### Maximum atomic spin moment and Fermi velocity of crystals of two elements

The maximum atomic spin moment and Fermi velocity listed here for 9 crystals of two elements are calculated values. We obtained them with WC in FLEUR MaX-R8.1. The structures used here are not relaxed with the same method. They were relaxed earlier with PBEsol.

| crystal | max. spin moment of an atom (μB) | mean Fermi velocity (×10⁵ m/s) |
|---|---|---|
| Ce3In (Cu3Au type) | 0.547 | 1.251 |
| TiCo3 (Cu3Au type) | 0.899 | 2.264 |
| NiAg (P3m1) | 0.561 | 2.523 |
| GaFe3 (Cu3Au type) | 2.326 | 2.609 |
| CoW (CsCl type) | 1.298 | 2.853 |
| Fe3Pd (Cu3Au type) | 2.680 | 3.155 |
| CoPt (WC type) | 1.923 | 3.808 |
| CrSb (NiAs type) | 2.601 | 4.495 |
| CoAg (P3m1) | 1.728 | 4.701 |

The largest maximum atomic spin moment here is that of Fe3Pd, 2.680 μB, and the smallest is that of Ce3In, 0.547 μB. Across the table, a higher Fermi velocity tends to go with a larger maximum atomic spin moment. Compare CoAg with Fe3Pd. Although CoAg has the higher Fermi velocity (4.701 ×10⁵ m/s, against 3.155 ×10⁵ m/s), its maximum atomic spin moment of 1.728 μB is smaller than the 2.680 μB of Fe3Pd.